**Calculated surface energy, density of states near the Fermi level and work function of films with (100) faces**

We calculated the surface energy, density of states near the Fermi level and work function for 7 films with (100) faces with PBEsol in GPAW. The results are given in the table.

\begin{tabular}{lrrrrr}
\hline
crystal & crystal structure & film & surface energy (J/m²) & DOS within 0.2 eV of the Fermi level (states/eV per atom) & work function (eV) \\
\hline
WAs2(100) & C2/m & 11.9 Å & 1.4 & 0.572 & 4.664 \\
TiTaSi4(100) & C2/m & 20.4 Å & 1.7 & 0.532 & 4.413 \\
VMoC(100) & I-4m2 & 8.3 Å & 2.5 & 0.923 & 4.353 \\
AlSb(100) & I-4m2 & 21.7 Å & 0.5 & 0.350 & 4.234 \\
Ti2WSi6(100) & C2/m & 8.1 Å & 1.9 & 0.468 & 4.233 \\
Sn(100) & I4\_1/amd & 17.5 Å & 0.6 & 0.530 & 4.104 \\
Zr2Si(100) & I4/mcm & 13.1 Å & 2.7 & 0.725 & 2.933 \\
\hline
\end{tabular}

As a rule, though not without exceptions, the crystals with the higher density of states near the Fermi level were also those with the higher surface energy. Comparing WAs2(100) with Ti2WSi6(100) gave a counterexample. The density of states near the Fermi level of WAs2(100), 0.572 states/eV per atom, was higher than that of Ti2WSi6(100), 0.468 states/eV per atom, whereas its surface energy, 1.4 J/m², was lower than the 1.9 J/m² found for Ti2WSi6(100). Of all entries, VMoC(100) had the highest density of states near the Fermi level (0.923 states/eV per atom) and AlSb(100) the lowest density of states near the Fermi level (0.350 states/eV per atom).